For 7 crystals of space group R3m the calculated volume per atom, longitudinal speed of sound and bulk modulus are given below. The calculations used GFN1-xTB and were run in tblite 0.8.0.

| crystal | volume per atom (Å³) | longitudinal speed of sound (km/s) | bulk modulus (GPa) |
|---|---|---|---|
| Ga2AsP | 23.160 | 4.95 | 62.89 |
| In2AsP | 27.239 | 4.10 | 60.18 |
| MgGa2O4 | 10.820 | 5.86 | 110.99 |
| Al2AsP | 21.440 | 6.02 | 68.71 |
| B5SbAsP3 | 13.058 | 8.47 | 154.08 |
| GaIn4As2P3 | 25.950 | 4.30 | 62.75 |
| AlGa4As5 | 23.555 | 4.48 | 56.57 |

B5SbAsP3 has the highest bulk modulus here, at 154.08 GPa, and AlGa4As5 the lowest, at 56.57 GPa. In most pairs of crystals, the one with the higher longitudinal speed of sound also has the higher bulk modulus. The tendency does not hold for Al2AsP and MgGa2O4. Although Al2AsP has the higher longitudinal speed of sound, 6.02 km/s compared with 5.86 km/s, its bulk modulus of 68.71 GPa is lower than the 110.99 GPa of MgGa2O4. For Al2AsP 68.71 GPa, Ga2AsP 62.89 GPa, In2AsP 60.18 GPa, only one element changes, moving down a group, and the bulk modulus falls throughout.